Below are the elastic constant C12, Young's modulus, elastic constant C44 and lattice parameter a of 6 crystals of the CsCl type. They come from MACE-MPA-0 calculations in MACE.

| crystal | C12 (GPa) | Young's modulus (GPa) | C44 (GPa) | a (Å) |
|---|---|---|---|---|
| TiCo | 144 | 115.0 | 55 | 2.98 |
| TiCu | 113 | 67.7 | 75 | 3.08 |
| TiFe | 92 | 257.3 | 90 | 2.96 |
| MgPd | 77 | 90.0 | 55 | 3.18 |
| AgPb | 44 | 12.3 | 10 | 3.68 |
| SrHg | 17 | 41.1 | 18 | 4.03 |

A trend links the two properties. When the lattice parameter a is larger, the Young's modulus is usually lower. MgPd and TiCu go against this trend. The lattice parameter a of MgPd is larger (3.18 Å against 3.08 Å). Yet its Young's modulus is higher: 90.0 GPa against 67.7 GPa.